# Summary of band gaps across crystals that contain zinc

I've put the band gaps of 10 crystals that contain zinc into the table below. The figures come from WC calculations run in ABINIT. The structures had already been relaxed with PBEsol before any of these calculations. Just to be clear, the mean atomic masses are not computed results but are simply derived from the formulae.

| crystal | mean atomic mass (u) | band gap (eV) |
|---|---|---|
| CdZnS2 (P-4m2) | 60 | 1.332 |
| ZnCdSe2 (P-4m2) | 84 | 0.682 |
| CaZn2P2 (P-3m1) | 47 | 0.729 |
| ZnSe (P6_3mc) | 72 | 1.215 |
| LiZnP (half-Heusler) | 34 | 1.160 |
| ZnAl2O4 (spinel) | 26 | 3.957 |
| ZnBeSe2 (P-4m2) | 58 | 2.326 |
| LiZnN (half-Heusler) | 29 | 0.682 |
| Zn3SnO4 (Cm) | 47 | 0.741 |
| ZnGeBi2O6 (R3) | 65 | 3.016 |

Comparing band gap with mean atomic mass across these crystals, I find no recognisable pattern. The mean band gap is 2.571 eV for the 3 crystals that contain oxygen and 1.161 eV for all the others.